I calculated the formation energy and volume per atom for 10 crystals of space group P-42m with PET-OMAD-S, using UPET 0.3.1, and put the results in the table below. The mean atomic mass doesn't come out of the calculations at all. It is fixed by the formula. Calculations of this kind can't show whether all of these crystals can be made. A few of them exist only on paper so far.

\begin{tabular}{lrrr}
\hline
crystal & mean atomic mass (u) & formation energy (eV/atom) & volume per atom (Å³) \\
\hline
GeSnPb6 & 179 & 0.24 & 37.99 \\
Ga3InTl4Se8 & 111 & -0.52 & 25.81 \\
ScAl2GaN4 & 28 & -1.26 & 11.60 \\
AlGa6InN8 & 42 & -0.62 & 11.73 \\
Si6GeSn & 45 & 0.07 & 21.88 \\
Zn4TeSe2S & 72 & -0.61 & 22.88 \\
TaNbCu6Te8 & 105 & -0.21 & 25.27 \\
NaCaYCu2S4 & 45 & -1.05 & 22.88 \\
AlGa2InSb4 & 96 & -0.10 & 30.12 \\
Ga2In2Sb3P & 96 & -0.10 & 29.05 \\
\hline
\end{tabular}

As a rule, a larger volume per atom goes along with a higher formation energy in this table, though it doesn't hold for every pair. It doesn't hold for Ga3InTl4Se8 and Si6GeSn. With 25.81 Å³ against 21.88 Å³, Ga3InTl4Se8 has the larger volume per atom of the two, yet its formation energy (−0.52 eV/atom) is lower than that of Si6GeSn (0.07 eV/atom).